## Crystals that contain tellurium: calculated effective hole mass and minimum direct gap

For 7 crystals that contain tellurium, the effective hole mass and minimum direct gap were calculated with PBE+D3 in GPAW. The values are collected in the following table. All calculations start from structures relaxed beforehand with r2SCAN+D3(BJ).

```
crystal      structure  hole mass (mₑ)  minimum direct gap (eV)
BiSbTe3           P2/m           0.116                      0.3
In6Te2Se3S          Cm           0.181                      0.5
Ga4TeSe3            Cm           0.240                      0.7
Ga8Te3Se3S2         Pm           0.295                      0.7
Ga6Te2Se3S          Cm           0.302                      0.8
Al8Te3Se3S2         Pm           0.328                      1.0
Al6Te2Se3S          Cm           0.500                      1.3
```

The minimum direct gap and the effective hole mass tend to rise together: where the minimum direct gap is larger, the effective hole mass is mostly larger too. Among these crystals, Al6Te2Se3S has the largest effective hole mass, at 0.500 mₑ, and BiSbTe3 the smallest, at 0.116 mₑ.